Below are 8 point defects in crystals that contain molybdenum with their distance to the site's neighbours and change in volume per atom. All values were calculated with MACE-MPA-0+D3(BJ) using MACE.

```
crystal     crystal structure                      defect  mean distance to neighbours (Å)  change in volume (%)
W3MoSe8                  Pmm2  Te-doped, cell of 24 atoms                             2.70                 1.436
MoTeS                     R3m                      25% As                             2.55                 0.857
W3MoS8                  P-6m2  Cl-doped, cell of 36 atoms                             2.51                 0.512
WMoSe4                   Pmma  Cl-doped, cell of 24 atoms                             2.52                 0.316
W3MoTe2Se6               P3m1  Sb-doped, cell of 48 atoms                             2.75                 0.315
W2Mo2Se3S5               P3m1                    11.1% Sb                             2.75                 0.235
Mo4Se7S                   R3m  As-doped, cell of 24 atoms                             2.54                -0.266
MoSi2                  P6_222                     5.56% P                             2.60                -0.321
```

Here change in volume per atom and distance to the site's neighbours vary without a clear connection. The largest change in volume per atom in the table belongs to Te-doped W3MoSe8 (1.436 %), the smallest to MoSi2 with 5.56% P (-0.321 %).